In the table, 18 crystals of two elements are given with their bulk modulus and elastic constant C11, which were obtained from MACE-MPA-0 calculations in MACE.

| crystal | structure | bulk modulus (GPa) | C11 (GPa) |
|---|---|---|---|
| TaN | NiAs type | 340 | 676.5 |
| W6Mo | R-3 | 358 | 548.1 |
| MgB2 | P6/mmm | 160 | 395.9 |
| Ta2Ga | P6_3/mmc | 203 | 332.0 |
| GaRu3 | P6_3/mmc | 248 | 326.8 |
| Ta8Pd | I4/mmm | 215 | 273.1 |
| TiCu2 | P6/mmm | 147 | 254.9 |
| Pd5Sn | R32 | 148 | 204.4 |
| LaS | rock salt | 81 | 187.8 |
| PtSb2 | Pa-3 | 93 | 172.6 |
| Sn3N4 | P31c | 112 | 166.2 |
| ScGa3 | Cu3Au type | 84 | 134.5 |
| Si3Sn | R-3m | 71 | 120.4 |
| CuS | P4_2/mmc | 71 | 97.6 |
| GaAs | zinc blende | 65 | 92.0 |
| SiO2 | P3_221 | 35 | 86.2 |
| In4Au | I4_1/a | 40 | 56.0 |
| CsH | rock salt | 15 | 33.7 |

- Of all crystals in the table, CsH has the lowest bulk modulus (15 GPa) and W6Mo the highest (358 GPa).
- A tendency can be seen for the elastic constant C11 to be higher in crystals whose bulk modulus is higher.
- An exception is found for GaRu3 and MgB2: the bulk modulus of GaRu3 is higher (248 GPa against 160 GPa), yet its elastic constant C11 is lower (326.8 GPa against 395.9 GPa).
- Among the listed crystals, 3 contain tantalum. Their mean bulk modulus is 253 GPa, against 115 GPa for the others.